Each row of the table is one of 9 films that contain ruthenium. The columns give the ionisation energy, surface energy and electron affinity. These are results of r2SCAN calculations in VASP.

```
crystal,crystal structure,film,ionisation energy (eV),surface energy (J/m²),electron affinity (eV)
RuPSe(010),P2_1/c,11.8 Å,4.88,1.25,4.7
CaRu2O6(11-20),P-31m,5.2 Å,4.79,0.76,4.5
BaRu2As2(101),I4/mmm,3.9 Å,4.31,1.30,4.1
TiRuTe(110),half-Heusler,4.3 Å,4.07,1.35,3.8
NbRuSb(110),half-Heusler,4.4 Å,4.14,1.86,4.1
RuAs4(010),P2_1/c,10.2 Å,4.95,1.29,4.7
RuTe2(001),Pa-3,9.6 Å,4.92,0.89,4.3
RuSe2(001),Pa-3,6.0 Å,5.03,1.03,4.3
RuS2(001),Pnnm,9.0 Å,4.97,1.58,4.8
```

Crystals with a higher ionisation energy mostly have a larger electron affinity as well. An exception is RuSe2(001). Its ionisation energy of 5.03 eV is higher than the 4.88 eV of RuPSe(010). Its electron affinity of 4.3 eV is smaller than the 4.7 eV of RuPSe(010).